### Calculated surface energy, minimum direct gap, electron affinity and mean nearest-neighbour distance of films with (010) faces

Each row holds one of 10 films with (010) faces. The columns give the surface energy, minimum direct gap, electron affinity and mean nearest-neighbour distance, calculated with WC in SIESTA 5.4.2.

```
crystal,crystal structure,film,surface energy (J/m²),minimum direct gap (eV),electron affinity (eV),mean nearest-neighbour distance (Å)
KNa2Cl3(010),Immm,11.8 Å,0.2,5.2,1.0,2.86
YScO3(010),P2_1/m,3.7 Å,1.2,3.9,1.3,2.05
PbCO3(010),Pnma,10.3 Å,0.5,3.2,3.3,1.55
LiAg2Br3(010),Cmmm,8.4 Å,0.2,2.8,3.9,2.77
Sn2Sb2Se5(010),Cm,11.8 Å,0.2,0.7,4.0,2.71
Cd4PbS5(010),C2/m,7.8 Å,0.7,1.1,4.1,2.56
ZnCu2GeSe2S2(010),Pmn2_1,13.2 Å,0.2,0.7,4.4,2.29
Ta3N5(010),Cmcm,10.2 Å,1.6,1.3,4.7,1.95
Al3As2P(010),Imm2,6.0 Å,0.9,0.5,5.0,2.41
SnSiO4(010),Cmmm,9.7 Å,1.4,1.1,6.1,1.86
```

The largest value of the minimum direct gap is 5.2 eV, for KNa2Cl3(010). The smallest is 0.5 eV, for Al3As2P(010). Crystals with a larger minimum direct gap mostly have a smaller electron affinity. This is a tendency, and exceptions occur. Ta3N5(010) and Sn2Sb2Se5(010) form an exception. The minimum direct gap of Ta3N5(010) is 1.3 eV, against 0.7 eV for Sn2Sb2Se5(010). The electron affinity of Ta3N5(010) is 4.7 eV, which is larger than the 4.0 eV of Sn2Sb2Se5(010). Likewise, SnSiO4(010) runs against the tendency when compared with ZnCu2GeSe2S2(010). Its minimum direct gap of 1.1 eV is larger than the 0.7 eV of ZnCu2GeSe2S2(010). Its electron affinity of 6.1 eV is larger than the 4.4 eV of ZnCu2GeSe2S2(010).